**Mean nearest-neighbour distance and maximum zone-centre phonon frequency without LO shift of crystals that contain lanthanum from calculation**

The mean nearest-neighbour distance and maximum zone-centre phonon frequency without LO shift shown in the table for 13 crystals that contain lanthanum are not measured but computed, using PET-OMat-S as implemented in UPET.

| crystal | mean nearest-neighbour distance (Å) | max. phonon at Γ, no LO shift (cm⁻¹) |
|---|---|---|
| LaHfCoAu (Amm2) | 2.6240 | 152 |
| LaGdAu4 (F-43m) | 3.0302 | 165 |
| LaGe2 (P6/mmm) | 2.8384 | 180 |
| La2ZnAg2Sn (Pc) | 2.8560 | 180 |
| La2Ag17 (R-3m) | 2.8750 | 198 |
| LaCoPb2 (Cmcm) | 2.7698 | 222 |
| La2AlSi (Amm2) | 2.8849 | 323 |
| LaCo2Si (R-3m) | 2.4883 | 371 |
| LaCeAl2Si2 (Imm2) | 2.7002 | 425 |
| LaGe2BiO6 (R-3m) | 2.0470 | 649 |
| La2ScAlO6 (Pm) | 2.0023 | 699 |
| La2ScAlO6 (P4/mmm) | 2.0883 | 725 |
| La2TiVO6 (Fm-3m) | 2.1232 | 730 |

A general trend links the two properties, in that a higher maximum zone-centre phonon frequency without LO shift usually comes with a smaller mean nearest-neighbour distance. A counterexample is provided by La2AlSi, whose maximum zone-centre phonon frequency without LO shift of 323 cm⁻¹ is higher than the 152 cm⁻¹ of LaHfCoAu, while its mean nearest-neighbour distance (2.8849 Å) is nevertheless larger than the 2.6240 Å of LaHfCoAu. If we separate out the 4 crystals that contain oxygen, their mean maximum zone-centre phonon frequency without LO shift is 701 cm⁻¹, while the others average 246 cm⁻¹.